## Calculated values: refractive index at 589 nm, density and refractive index at 193 nm of crystals that contain oxygen

Below, 7 crystals that contain oxygen with their refractive index at 589 nm, density and refractive index at 193 nm, each value calculated at the HSE06 level in VASP.

```
crystal,structure,refractive index at 589 nm,density (g/cm³),refractive index at 193 nm
VCuO3,R-3,3.94,5.3,1.585
HfGeO3,cubic perovskite,2.58,7.4,2.236
AgNbO3,P4mm,2.29,6.6,2.358
Be8S7O,Imm2,2.21,2.4,3.148
CaTiO3,cubic perovskite,2.20,4.0,2.376
LiNbO3,P4mm,1.99,3.9,2.965
NaO,P4_2/mnm,1.44,2.1,1.494
```

Density ranges from 2.1 g/cm³ for NaO to 7.4 g/cm³ for HfGeO3. Refractive index at 589 nm tends to follow density: the entries with a higher density mostly show a higher refractive index at 589 nm. HfGeO3 goes against this: its density is higher than that of VCuO3 (7.4 g/cm³ against 5.3 g/cm³), yet its refractive index at 589 nm is lower (2.58 against 3.94).